For 14 films with (0001) faces, the minimum direct gap, electron affinity and ionisation energy were calculated with PBEsol, using GPAW. The table collects the results.

| crystal | crystal structure | film | minimum direct gap (eV) | electron affinity (eV) | ionisation energy (eV) |
|---|---|---|---|---|---|
| K3Sb(0001) | P6_3/mmc | 10.7 Å | 0.602 | 1.832 | 2.4 |
| C(0001) | P6_3/mmc | 8.3 Å, H-capped | 2.512 | 0.821 | 3.3 |
| Ge(0001) | P6_3/mmc | 9.9 Å, H-capped | 0.175 | 4.127 | 4.3 |
| SiGe(0001) | P6_3/mmc | 19.3 Å, H-capped | 0.750 | 3.712 | 4.4 |
| Si3H(0001) | – | 10 Å, H-capped, H at the surface | 1.408 | 3.799 | 4.6 |
| Si(0001) | P6_3/mmc | 9.5 Å, H-capped | 1.382 | 3.813 | 4.6 |
| AlInTe3(0001) | R-3 | 19.5 Å | 0.360 | 5.089 | 5.2 |
| Ga2Se3(0001) | P6_122 | 9.6 Å | 1.200 | 4.617 | 5.8 |
| Si15P2N18(0001) | – | 7 Å, P at the surface | 1.761 | 4.358 | 5.8 |
| MgSnO3(0001) | R-3 | 14.1 Å | 3.041 | 3.225 | 6.2 |
| In2O3(0001) | R-3c | 7.2 Å | 1.621 | 5.154 | 6.8 |
| In2S3(0001) | R-3c | 8.8 Å | 1.798 | 5.092 | 6.8 |
| Si5S2O8(0001) | – | 9 Å, S at the surface | 2.900 | 4.242 | 7.1 |
| CO2(0001) | P3_221 | 6.1 Å | 5.266 | 4.136 | 9.2 |

There is a tendency for the minimum direct gap to be larger in crystals whose ionisation energy is higher. Ga2Se3(0001) and C(0001) go against the tendency. With 5.8 eV against 3.3 eV, the ionisation energy of Ga2Se3(0001) is higher, while its minimum direct gap, 1.200 eV, is smaller than that of C(0001), 2.512 eV. For the minimum direct gap, the mean is 3.207 eV over the 4 crystals that contain oxygen and 1.195 eV over all others. CO2(0001) has the largest minimum direct gap in the table, 5.266 eV, and Ge(0001) has the smallest, at 0.175 eV.